Density of states near the Fermi level and net spin moment per atom for films that contain iron

We start from a table of 14 films that contain iron. For each one it gives the density of states near the Fermi level and net spin moment per atom, as calculated with LDA in SIESTA. Before these calculations, the structures were relaxed with a different method, PBE.

```
crystal         crystal structure                    film  DOS within 0.2 eV of the Fermi level (states/eV per atom)  net moment per atom (μB)
FeTe(10-10)             NiAs type                   3.6 Å                                                        1.8                     1.209
Fe3Ni2(0001)                 R-3m                  12.3 Å                                                        1.4                     1.922
FeCoNi(100)                  I4mm                   3.7 Å                                                        1.4                     1.774
TiFe2Mo(110)               P4/mmm                   8.3 Å                                                        1.2                     0.284
FeCo(100)                    Cmmm                   9.9 Å                                                        1.2                     2.236
Fe2CoPt(010)                 Immm                   6.4 Å                                                        1.1                     1.987
Fe3Ni2Pt(100)                Cmmm                   7.3 Å                                                        1.1                     1.679
Fe2O3(0001)                  R-3c                   8.9 Å                                                        1.1                     1.079
FePd(11-20)                  R-3m                   6.8 Å                                                        1.1                     1.667
Fe6CoPd(010)                    –  8 Å, Pd at the surface                                                        1.0                     2.209
Fe2As(100)                 P4/nmm                   5.5 Å                                                        1.0                     1.558
MnFeTe2(10-10)              P-3m1                  14.4 Å                                                        0.9                     1.327
Fe2CoPd(110)               P4/mmm                   7.8 Å                                                        0.9                     1.964
FeGe(10-10)                P6/mmm                  14.3 Å                                                        0.8                     0.759
```

For this set, the density of states near the Fermi level and the net spin moment per atom appear to be unrelated. Averaged over the 5 crystals that contain cobalt, the net spin moment per atom is 2.034 μB, against 1.276 μB for the remaining crystals. The largest net spin moment per atom in the table is that of FeCo(100), at 2.236 μB. At the other end stands TiFe2Mo(110), with 0.284 μB.